**Table: maximum gap near the Fermi level and maximum atomic spin moment of point defects in crystals that contain aluminium**

This entry records the maximum gap near the Fermi level and maximum atomic spin moment of 11 point defects in crystals that contain aluminium. The values came from HSE06@PBE calculations run in GPAW 26.7.0. Structures used here came from an earlier relaxation with PBE.

| crystal | crystal structure | defect | max. gap near the Fermi level (eV) | max. spin moment of an atom (μB) |
|---|---|---|---|---|
| GaAl3N4 | Pm | C-doped, cell of 32 atoms | 2.98 | 0.18 |
| AlBi3O6 | R3 | Sn-doped, cell of 30 atoms | 1.33 | 0.19 |
| LiAlW2O8 | P2 | Al interstitial, cell of 25 atoms | 2.46 | 0.21 |
| Al4Te2SeS | Pm | As-doped, cell of 32 atoms | 1.28 | 0.21 |
| GaAlN2 | P-4m2 | Ga vacancy, cell of 31 atoms | 1.88 | 0.22 |
| Al2GaN3 | Cm | Ga vacancy (site 2 of 2), cell of 35 atoms | 2.21 | 0.23 |
| Al2SnPbO6 | R3 | 8.33% P | 0.81 | 0.24 |
| AlGaO3 | C2/m | 8.33% N | 2.14 | 0.24 |
| Al3InO6 | R3 | 16.7% N | 1.95 | 0.27 |
| AlInO3 | Imma | 8.33% N | 2.50 | 0.28 |
| AlGa2InO6 | Cm | Ga vacancy (site 2 of 2), cell of 29 atoms | 1.34 | 0.46 |

Comparing the maximum atomic spin moment with the maximum gap near the Fermi level gave no clear pattern for this set. The Ga vacancy in AlGa2InO6 came out with the largest maximum atomic spin moment (0.46 μB), while C-doped GaAl3N4 had the smallest maximum atomic spin moment (0.18 μB).